### A table of effective hole mass, band gap and effective electron mass for crystals that contain gallium

For each of 10 crystals that contain gallium, we calculated the effective hole mass, band gap and effective electron mass with PBEsol+D3, using GPAW 26.7.0, and the results are collected in the table below. Keep in mind that a different method, PBEsol, was used to relax the crystal structures before these calculations were done.

```
crystal      structure  hole mass (mₑ)  band gap (eV)  electron mass (mₑ)
Al3GaBi2SbP         Cm             0.1            0.3                0.03
AlGaInAs3         Imm2             0.1            0.5                0.04
AlGa5As3P3          Cm             0.2            1.1                0.11
AlGaHgSe4          I-4             0.3            1.4                0.14
LiGaSe2          I-42d             0.4            2.1                0.23
NaGaSe2          I-42d             0.4            1.8                0.20
Ga3AlN4             Pm             0.5            2.5                0.21
KGaSe2           I-42d             0.5            1.8                0.26
Al2GaInN4         P3m1             0.7            1.2                0.20
Al7GaN8             Cm             0.7            3.8                0.29
```

At one end of the range is Al7GaN8, whose band gap is largest in the table at 3.8 eV, and at the other end is Al3GaBi2SbP, whose band gap is smallest, at 0.3 eV. As a rule, though not without exceptions, the crystals whose band gap is larger also have a larger effective electron mass. One exception is worth pointing out: Ga3AlN4 has a larger band gap than KGaSe2 (2.5 eV against 1.8 eV), but its effective electron mass is smaller, 0.21 mₑ compared with 0.26 mₑ. The mean band gap is 2.5 eV for the 3 crystals that contain nitrogen and 1.3 eV for all other crystals in the table.

Calculations of this kind do not tell us whether all of these crystals can actually be made, and some of them exist only on paper.